## Calculated band gap, shear modulus and bulk modulus of crystals of space group Pm

Here we summarize GFN1-xTB calculations in tblite of the band gap, shear modulus and bulk modulus for 10 crystals of space group Pm.

| crystal | band gap (eV) | shear modulus (GPa) | bulk modulus (GPa) |
|---|---|---|---|
| Si5Ge3SnC3 | 0.000 | 46 | 104 |
| TiMoS4 | 0.000 | 18 | 50 |
| TiSi8SnC10 | 0.713 | 110 | 196 |
| Si5SnC6 | 1.693 | 124 | 197 |
| Si2PbN4 | 0.793 | 57 | 123 |
| HfSi5C6 | 1.337 | 92 | 181 |
| NbW3SeS7 | 0.000 | 30 | 58 |
| TaWMo2Se3S5 | 0.000 | 29 | 54 |
| Si5Ge3 | 0.154 | 41 | 79 |
| Nb2Mo2SeS5 | 0.000 | 45 | 71 |

On the whole, a higher bulk modulus goes with a larger band gap, but not in every case. The trend does not hold for Si5Ge3SnC3 and Si5Ge3. With 104 GPa against 79 GPa, Si5Ge3SnC3 has the higher bulk modulus, and still its band gap, at 0.000 eV, is smaller than that of Si5Ge3, at 0.154 eV.